**Computed surface energy, mean nearest-neighbour distance and work function across films with (10-10) faces that contain carbon**

Calculations with PBEsol in Quantum ESPRESSO 7.5 gave the surface energy, mean nearest-neighbour distance and work function shown here. The set covers 8 films with (10-10) faces that contain carbon.

```
crystal          crystal structure    film  surface energy (J/m²)  mean nearest-neighbour distance (Å)  work function (eV)
Ti4Al2CN(10-10)              P-3m1   7.8 Å                  2.781                               2.2098                3.94
Nb2C(10-10)              CdI2 type   8.1 Å                  3.363                               2.1360                3.38
Zr2CN(10-10)                  R-3m   3.8 Å                  2.758                               2.1341                2.59
ZrTaC2(10-10)                 R-3m   3.7 Å                  3.130                               2.1232                3.24
TiMoC2(10-10)                 R-3m   4.4 Å                  3.769                               1.9844                4.40
TaCrC2(10-10)                 R-3m   5.3 Å                  3.099                               1.9253                4.50
NbSiC2(10-10)               P6_3mc  13.9 Å                  1.578                               1.9208                4.75
LiC6(10-10)                 P6/mmm   3.7 Å                  3.894                               1.4652                6.24
```

A larger mean nearest-neighbour distance usually goes with a smaller work function in this table. Not all pairs follow the trend. Ti4Al2CN(10-10) has a larger mean nearest-neighbour distance than Zr2CN(10-10) (2.2098 Å vs. 2.1341 Å). Its work function is larger, though: 3.94 eV vs. 2.59 eV. Of all entries, Ti4Al2CN(10-10) shows the largest mean nearest-neighbour distance, 2.2098 Å. At the other end is LiC6(10-10), with 1.4652 Å.